We consider 17 crystals that contain platinum. Their density of states near the Fermi level and formation energy, given in the table, are results of LDA calculations carried out in GPAW 26.7.0. The mean atomic mass in the table is not a result of the calculations. It follows directly from the chemical formula.

| crystal | structure | DOS within 0.2 eV of the Fermi level (states/eV per atom) | formation energy (eV/atom) | mean atomic mass (u) |
|---|---|---|---|---|
| HfPt | Cmcm | 0.4 | -1.11 | 186.79 |
| Pt4Si3Ge | Pm | 0.2 | -0.66 | 117.15 |
| PdPt3Si3Ge | Pm | 0.2 | -0.65 | 106.07 |
| Mg2PtSi | P6_3/mmc | 0.2 | -0.65 | 67.94 |
| Al2CuPt | P4/mmm | 0.2 | -0.61 | 78.15 |
| Pt2SiGe | Pmn2_1 | 0.2 | -0.61 | 122.72 |
| CoPtSi4 | P4/mmm | 0.2 | -0.56 | 61.06 |
| NiPtSiGe | Pmn2_1 | 0.3 | -0.52 | 88.62 |
| Pt4Si3Ge | R3m | 0.2 | -0.51 | 117.15 |
| YCu4Pt | F-43m | 0.6 | -0.41 | 89.70 |
| Pt3PbS4 | Pmmm | 0.4 | -0.41 | 115.09 |
| V2NiPtSi4 | Pm | 0.5 | -0.40 | 58.50 |
| PtSn4 | Ccce | 0.3 | -0.32 | 133.98 |
| PtGe | wurtzite | 0.4 | -0.21 | 133.86 |
| AlCu6Pt | R-3m | 0.3 | -0.12 | 75.42 |
| PtMo3 | Cu3Au type | 0.8 | -0.12 | 120.73 |
| CoPt | NiAs type | 1.0 | 0.02 | 127.01 |

- On the whole, crystals with a higher density of states near the Fermi level also have a higher formation energy.
- Consider, as a counterexample, HfPt and Pt4Si3Ge (R3m). The density of states near the Fermi level is 0.4 states/eV per atom for HfPt and 0.2 states/eV per atom for Pt4Si3Ge (R3m), whereas the formation energy is -1.11 eV/atom and -0.51 eV/atom, so the formation energy of HfPt is lower despite its higher density of states near the Fermi level.
- Among these crystals, CoPt has the highest formation energy and HfPt the lowest.